Summary of computed minimum direct gaps for crystals that contain zinc

Calculations with r2SCANh, carried out in VASP, gave the minimum direct gaps of 8 crystals that contain zinc shown in the table. Before the properties were calculated, each structure had been relaxed at the PBEsol level. The values of mean atomic mass were taken from the formulas and were not part of the computed results.

```
crystal          minimum direct gap (eV)  mean atomic mass (u)
ZnHgSe2 (R3m)                        0.8                 106.0
ZnHgSe2 (P3m1)                       0.8                 106.0
ZnSe (wurtzite)                      2.6                  72.2
MgZnPI (P3m1)                        1.9                  61.9
CaZn2N2 (P-3m1)                      1.9                  39.8
Mg3Zn4CdO8 (Pm)                      2.2                  35.9
Mg5ZnS6 (Cmmm)                       2.8                  31.6
Mg5ZnO6 (Cmmm)                       5.6                  23.6
```

A tendency was seen for the mean atomic mass to be lower in crystals with a larger minimum direct gap. Compared with CaZn2N2, ZnSe had a larger minimum direct gap (2.6 eV against 1.9 eV) but a higher mean atomic mass (72.2 u against 39.8 u), contrary to the trend.